# Volumes per atom across crystals that contain gallium

The volumes per atom below were calculated for 9 crystals that contain gallium with r2SCAN, using the unnamed plane-wave code. The mean atomic mass column is derived from the formula, not computed.

| crystal | structure | mean atomic mass (u) | volume per atom (Å³) |
|---|---|---|---|
| AlGa7N8 | P3m1 | 39.19 | 11.26 |
| GaN | P1 | 41.87 | 11.31 |
| GaInN2 | Cm | 53.14 | 13.39 |
| LuGaP2 | R-3m | 76.66 | 19.09 |
| Ga4As3N | I-42m | 64.71 | 19.26 |
| GaS | P6_3/mmc | 50.89 | 22.55 |
| Ga3AlAs4 | Cm | 66.98 | 22.79 |
| GaSe | P6_3/mmc | 74.35 | 25.46 |
| GaSb | zinc blende | 95.74 | 28.84 |

In most cases, a crystal with a higher mean atomic mass also has a larger volume per atom. One exception is LuGaP2 compared with GaS: a higher mean atomic mass (76.66 u against 50.89 u), but a smaller volume per atom (19.09 Å³ against 22.55 Å³).

Of the crystals, 4 contain nitrogen. Their mean volume per atom is 13.80 Å³, against 23.75 Å³ for the others. GaSb has the largest volume per atom in the table, 28.84 Å³, and AlGa7N8 the smallest volume per atom, 11.26 Å³.